Calculated values of Debye temperature, volume per atom and bulk modulus are reported here for 7 crystals that contain bismuth. All calculations used MACE-MPA-0 as implemented in MACE 0.3.16.

| crystal | structure | elastic Debye temperature (K) | volume per atom (Å³) | bulk modulus (GPa) |
|---|---|---|---|---|
| Ge2BiSb3Te8 | Pm | 128 | 30.9 | 39.0 |
| In2CuBiSe2 | I-4m2 | 167 | 29.7 | 45.5 |
| Li2AgBi | Cmcm | 181 | 21.7 | 29.4 |
| NbBiO4 | Cmmm | 394 | 14.7 | 158.2 |
| NaTa2BiO6 | Fm-3m | 406 | 13.1 | 192.2 |
| KRu2BiO6 | P4/mmm | 404 | 12.6 | 160.4 |
| AlFe2BiO6 | R3 | 454 | 11.5 | 155.4 |

A higher Debye temperature mostly goes with a higher bulk modulus in this table. The tendency does not hold for AlFe2BiO6 compared with KRu2BiO6. With Debye temperature values of 454 K and 404 K, their bulk moduli are 155.4 GPa and 160.4 GPa, so the bulk modulus of AlFe2BiO6 is lower. The bulk modulus ranges from 29.4 GPa for Li2AgBi to 192.2 GPa for NaTa2BiO6. Of the crystals listed, 4 contain oxygen. Their mean bulk modulus is 166.6 GPa, against 38.0 GPa for the others.